**Films that contain manganese, with calculated surface energy, net spin moment per atom and density of states near the Fermi level**

GPAW with local orbitals was used to calculate the surface energy, net spin moment per atom and density of states near the Fermi level of 7 films that contain manganese with PBEsol, and the results were entered in the table.

| crystal | crystal structure | film | surface energy (J/m²) | net moment per atom (μB) | DOS within 0.2 eV of the Fermi level (states/eV per atom) |
|---|---|---|---|---|---|
| MnGaCo2(110) | Heusler | 6.0 Å | 2.69 | 1.1 | 0.951 |
| MnS2(001) | Pa-3 | 5.4 Å | 1.03 | 1.0 | 0.288 |
| MnCo2Si(110) | Heusler | 3.9 Å | 2.70 | 1.1 | 0.909 |
| Mn3Ge(0001) | P6_3/mmc | 4.1 Å | 2.03 | 0.7 | 1.033 |
| CaMnSn(100) | P4/nmm | 8.9 Å | 1.02 | 1.2 | 0.856 |
| MnZn(110) | CsCl type | 10.4 Å | 1.94 | 1.6 | 0.785 |
| MnBi(10-10) | NiAs type | 14.6 Å | 0.87 | 1.7 | 0.487 |

No crystal in the table exceeded Mn3Ge(0001) in density of states near the Fermi level, which came to 1.033 states/eV per atom, and none fell below MnS2(001), at 0.288 states/eV per atom. The table showed a tendency for crystals of higher density of states near the Fermi level to have a higher surface energy. Not every crystal followed this tendency. Mn3Ge(0001), with a density of states near the Fermi level of 1.033 states/eV per atom, had a higher density of states near the Fermi level than MnCo2Si(110) (0.909 states/eV per atom), yet its surface energy of 2.03 J/m² was lower than the 2.70 J/m² of MnCo2Si(110).